Using Quantum ESPRESSO with PBE, the band gaps were calculated for 18 crystals that contain oxygen, and the table below presents them side by side. It should be kept in mind that the geometries come from a prior relaxation with LDA. Unlike the other columns, the mean atomic mass is not computed from the calculations. It is fixed by the formula alone.

| crystal | structure | mean atomic mass (u) | band gap (eV) |
|---|---|---|---|
| ScTaO4 | P2/c | 48.32 | 4.35 |
| Ba2TaBiO6 | P4/mmm | 76.06 | 0.00 |
| Ti2O3 | R-3c | 28.75 | 0.00 |
| TiO | P-62m | 31.93 | 0.00 |
| NaSrTa2O6 | Cmmm | 56.85 | 0.00 |
| Ba3NaSbO6 | R-3c | 59.34 | 3.31 |
| YScO3 | R-3 | 36.37 | 4.54 |
| Re2WO9 | P-3m1 | 58.35 | 0.00 |
| CaMoO4 | I4_1/a | 33.34 | 3.41 |
| Hf4SO7 | P1 | 71.50 | 3.46 |
| VMnO4 | Cmmm | 28.31 | 0.00 |
| SiO2 | P3_221 | 20.03 | 6.03 |
| TiGeO4 | Pmn2_1 | 30.75 | 1.76 |
| Sr2RuSnO6 | I4/m | 49.10 | 0.00 |
| NaNbO3 | Pna2_1 | 32.78 | 2.75 |
| Hf3SnO8 | P3m1 | 65.18 | 3.98 |
| ZnIn2GeO6 | P-6m2 | 46.36 | 0.00 |
| SiGeO4 | P2_1 | 27.45 | 4.38 |

No clear trend emerges when the band gap is set against the mean atomic mass for the crystals listed here. Ba3NaSbO6 and Re2WO9 have nearly the same mean atomic mass, 59.34 u and 58.35 u, yet their band gap differs clearly, at 3.31 eV and 0.00 eV respectively.